## Results for films that contain nickel: work function and net spin moment per atom

Here we look at 10 films that contain nickel. For each one the table gives work function and net spin moment per atom, calculated with PBE using SIESTA 5.4.2. A different method, PBEsol, was used to relax the structures first.

```
crystal          crystal structure                    film  work function (eV)  net moment per atom (μB)
NiCuO4(110)                   Imma                   4.0 Å               6.599                     0.178
FeNi3(100)                    Pmmn                   6.0 Å               4.736                     1.219
Fe2Ni(10-11)             CdI2 type                   5.9 Å               4.662                     2.067
CoNiCu(010)                   Imm2                   3.5 Å               4.495                     0.813
Ni2Ag3(100)                      –  8 Å, Ag at the surface               4.353                     0.116
Co2Ni2Pt(11-20)                R3m                   6.4 Å               4.245                     1.087
Ni6Pt(100)                    C2/m                  15.0 Å               4.218                     0.622
MgNiO2(11-20)                 R-3m                   7.4 Å               3.553                     0.401
Na2LiNi3O6(001)                P-1                  12.4 Å               3.261                     0.250
ScMnNi2P2(010)              Pmc2_1                   6.9 Å               2.721                     0.469
```

Knowing the work function of a crystal here tells us little about its net spin moment per atom. The two are not clearly related. Of all the crystals here, Fe2Ni(10-11) has the largest net spin moment per atom, with 2.067 μB. The smallest net spin moment per atom is found for Ni2Ag3(100), with 0.116 μB. Although FeNi3(100) and Fe2Ni(10-11) agree closely in work function (4.736 eV against 4.662 eV), they differ clearly in net spin moment per atom. The values are 1.219 μB and 2.067 μB.